The data set covers 16 crystals of three elements. For each of them the table gives the density, band gap and mean nearest-neighbour distance, calculated with PBE+D3(BJ)+U in VASP.

| crystal | structure | density (g/cm³) | band gap (eV) | mean nearest-neighbour distance (Å) |
|---|---|---|---|---|
| CuSnO2 | P4mm | 6.09 | 0.0 | 2.0340 |
| Hg4Se3S | P-43m | 7.77 | 0.0 | 2.6161 |
| ZnHgSe2 | R3m | 6.85 | 0.0 | 2.4975 |
| CdSnO2 | P4mm | 6.44 | 0.5 | 2.2161 |
| ZnHgS2 | R3m | 6.16 | 0.5 | 2.3697 |
| ZnSn3O4 | P4mm | 5.91 | 0.7 | 2.0749 |
| Cd4Se3S | P-43m | 5.37 | 0.7 | 2.5908 |
| AlAuO2 | P6_3/mmc | 9.50 | 0.7 | 1.9731 |
| ZnCdSe2 | P3m1 | 5.50 | 0.8 | 2.4934 |
| MgSnO2 | P4mm | 4.26 | 1.4 | 2.0536 |
| ZnSnO2 | P4mm | 5.41 | 1.6 | 2.0465 |
| Zn4Se3S | P-43m | 5.15 | 1.8 | 2.3711 |
| MgZnSe2 | P3m1 | 4.28 | 1.9 | 2.4685 |
| AlCuO2 | P6_3/mmc | 5.11 | 2.3 | 1.8691 |
| Mg4Se3S | P-43m | 3.06 | 2.8 | 2.4934 |
| ZnSiN2 | Pna2_1 | 5.07 | 4.1 | 1.8015 |

Replacing one element by the next one down its group lowers the band gap each time: Zn4Se3S 1.8 eV, Cd4Se3S 0.7 eV, Hg4Se3S 0.0 eV. On the whole, a higher density goes with a smaller band gap in this table. Against this tendency, the band gap of AlAuO2 (0.7 eV) is larger than that of CuSnO2 (0.0 eV), although AlAuO2 has a higher density (9.50 g/cm³ against 6.09 g/cm³). Of the crystals in the table, 3 contain mercury. Their mean band gap is 0.2 eV, while the others average 1.5 eV.

With PBE+D3(BJ)+U, calculated band gaps are usually below the measured ones.